### Formation energy and band gap for a set of crystals of 5 elements

We calculated the formation energy and band gap of 14 crystals of 5 elements with PBEsol, using VASP 6.6.1. The results are collected in the table. As a rule, PBEsol yields band gaps below the measured values.

\begin{tabular}{lrrr}
\hline
crystal & structure & formation energy (eV/atom) & band gap (eV) \\
\hline
Ba2SrHf2TiO9 & Cmmm & -3.420 & 2.5 \\
Ba2SrCaTi4O12 & I4/mmm & -3.225 & 1.8 \\
RbCdCO3F & P-6m2 & -1.763 & 1.7 \\
Zn2AlAgSe2S2 & Fmm2 & -0.688 & 1.4 \\
YBiSbBrO4 & I4/mmm & -2.138 & 0.8 \\
Al3In3SbAs3P2 & P31m & -0.269 & 0.7 \\
Cs2AgAuBr3Cl3 & Fmm2 & -1.101 & 0.4 \\
Zn2Hg2Sb2BrCl & P3m1 & -0.206 & 0.0 \\
NiPd2PtSi3Ge & Pm & -0.597 & 0.0 \\
ScAlInBP4 & Cm & -0.316 & 0.0 \\
TiVMnFeO6 & R3 & -2.177 & 0.0 \\
Zn2Hg2Te2SeS & Pmm2 & -0.322 & 0.0 \\
AlGaIn6Sb6P2 & Imm2 & -0.087 & 0.0 \\
CuAu3Pd2Si3Sb & Pm & -0.101 & 0.0 \\
\hline
\end{tabular}

No crystal in the table exceeds the formation energy of AlGaIn6Sb6P2, which is -0.087 eV/atom, and none falls below that of Ba2SrHf2TiO9, which is -3.420 eV/atom. Crystals with a higher formation energy mostly have a smaller band gap. One exception is Al3In3SbAs3P2. Its formation energy is higher than that of TiVMnFeO6 (-0.269 eV/atom against -2.177 eV/atom), and still its band gap, at 0.7 eV, is larger than that of TiVMnFeO6, at 0.0 eV. The mean formation energy is -2.941 eV/atom for the 3 crystals that contain titanium and -0.690 eV/atom for all others.